Minimum direct gaps of crystals of space group Pm that contain sulfur

Here we list minimum direct gaps for 8 crystals of space group Pm that contain sulfur. The calculations used HSE06@PBE and were run in GPAW. Before these calculations, all structures had been relaxed with r2SCAN. The mean atomic mass is given by the formula of each crystal. It is not a result of the calculations.

| crystal | mean atomic mass (u) | minimum direct gap (eV) |
|---|---|---|
| Cd2Pb6Se5S3 | 122.4 | 0.93 |
| KAuH2S2 | 50.4 | 2.34 |
| Zn2Pb2Se3S | 101.8 | 1.66 |
| Cd4TeSe2S | 95.9 | 1.01 |
| Hg2Pb6Se5S3 | 133.5 | 1.43 |
| Zn4SeS3 | 54.6 | 2.92 |
| MgCd3S4 | 61.2 | 2.51 |
| Zn2Pb6Se5S3 | 116.6 | 1.08 |

As a rule of thumb, a larger minimum direct gap comes with a lower mean atomic mass in this table. Some crystals do not follow it. Compare Hg2Pb6Se5S3 and Cd4TeSe2S. Hg2Pb6Se5S3 has the larger minimum direct gap, 1.43 eV against 1.01 eV. But its mean atomic mass is higher, 133.5 u against 95.9 u. The 4 crystals that contain lead have a mean minimum direct gap of 1.27 eV. The others have a mean of 2.19 eV.